For 8 crystals of space group Pmm2, we calculated the formation energy, density and mean nearest-neighbour distance with rev-vdW-DF2, using VASP, and the results are collected in the table below. The column for mean atomic mass is derived from each formula and does not depend on the calculations.

```
crystal     formation energy (eV/atom)  density (g/cm³)  mean atomic mass (u)  mean nearest-neighbour distance (Å)
Ti2TeCl2O                      -1.6163             4.18                 51.71                               2.3345
GeSnO2                         -1.3301             5.75                 55.83                               2.1295
FeBiSO2                        -0.7697             7.17                 65.78                               2.0542
Ni2SI2O                        -0.4443             5.51                 69.87                               2.3484
ScTaPb2O6                      -2.5558             8.87                 73.63                               2.0637
Nb2MoSnSe8                     -0.5438             6.29                 86.02                               2.5962
VWMo2Te8                       -0.2046             7.96                120.62                               2.7120
W3MoTe6Se2                     -0.2043             8.95                130.92                               2.6701
```

The largest mean nearest-neighbour distance in the table belongs to VWMo2Te8 (2.7120 Å), and the smallest belongs to FeBiSO2 (2.0542 Å). In general, the mean nearest-neighbour distance is larger where the formation energy is higher, although the trend is not strict. Compare FeBiSO2 with Ti2TeCl2O. The formation energy is higher for FeBiSO2 (-0.7697 eV/atom against -1.6163 eV/atom), but the mean nearest-neighbour distance of FeBiSO2 is smaller (2.0542 Å against 2.3345 Å).